# Crystals of space group I4_1/amd: calculated density and mean nearest-neighbour distance

For 14 crystals of space group I4_1/amd, the density and mean nearest-neighbour distance were calculated with PET-MAD-S 1.6+D3(BJ) in UPET. The values are collected in the following table.

| crystal | density (g/cm³) | mean nearest-neighbour distance (Å) |
|---|---|---|
| SrLi4N2 | 2.5 | 2.05 |
| SiO2 | 3.9 | 1.75 |
| ZrSiO4 | 4.7 | 1.71 |
| TeI4 | 5.0 | 2.87 |
| CaCu2O2 | 5.2 | 1.92 |
| NaBiS2 | 5.4 | 2.81 |
| GeO2 | 5.7 | 1.86 |
| SrCu2O2 | 5.7 | 1.95 |
| BaCu2O2 | 6.1 | 1.98 |
| SnO2 | 6.1 | 2.06 |
| ScInN2 | 6.6 | 2.24 |
| HfSiO4 | 7.0 | 1.70 |
| AuCl | 7.9 | 2.31 |
| HfO2 | 8.3 | 2.06 |

Knowing the density of a crystal in this table gives no clear indication of its mean nearest-neighbour distance.